# The maximum atomic spin moments of crystals of four elements

The unnamed code was used to compute the maximum atomic spin moments of 20 crystals of four elements with HSE06. The table collects the results. These calculations start from structures that were already relaxed with r2SCAN. No calculation went into the mean atomic mass. The formula determines it.

\begin{tabular}{lrr}
\hline
crystal & max. spin moment of an atom (μB) & mean atomic mass (u) \\
\hline
HfTi2NbO8 (Cmmm) & 0.3 & 41.26 \\
TiTaCN (P-6m2) & 0.6 & 63.71 \\
ScRuBi2O6 (P4/mmm) & 0.7 & 66.00 \\
Na4CuPdF8 (P-1) & 0.8 & 29.57 \\
Ga2Co3GeSn (C2/c) & 1.0 & 72.51 \\
Ga4Co6GeSn3 (C2) & 1.1 & 75.80 \\
ZrRuPb2O6 (Fm-3m) & 1.2 & 70.27 \\
Ba2ZrRuO6 (P4/mmm) & 1.2 & 56.29 \\
V2GeO4F2 (Pnma) & 1.5 & 30.72 \\
K2TaRuO6 (Fm-3m) & 1.8 & 45.62 \\
BaHfCr2O7 (Imma) & 1.9 & 48.35 \\
Al8FeRuOs2 (Pm) & 2.3 & 62.77 \\
AlFe6SnC2 (Fm-3m) & 2.3 & 50.48 \\
MgCd2CoO4 (P3m1) & 2.5 & 46.51 \\
Na2CoSnO4 (C2/m) & 2.6 & 35.95 \\
Ba2FeBiO6 (Fm-3m) & 3.3 & 63.55 \\
FeCoRuGe (F-43m) & 3.4 & 72.12 \\
BaSrFe6O8 (Immm) & 3.5 & 43.00 \\
KHf2FeO6 (Amm2) & 3.8 & 54.79 \\
LaFe2BiO6 (R3) & 4.0 & 55.56 \\
\hline
\end{tabular}

At the top for maximum atomic spin moment stands LaFe2BiO6, with 4.0 μB. At the bottom stands HfTi2NbO8, with 0.3 μB. In this set, the mean atomic mass does not track the maximum atomic spin moment. The two seem unrelated. On average, the maximum atomic spin moment is 3.2 μB for the 7 crystals that contain iron, and 1.3 μB for the others.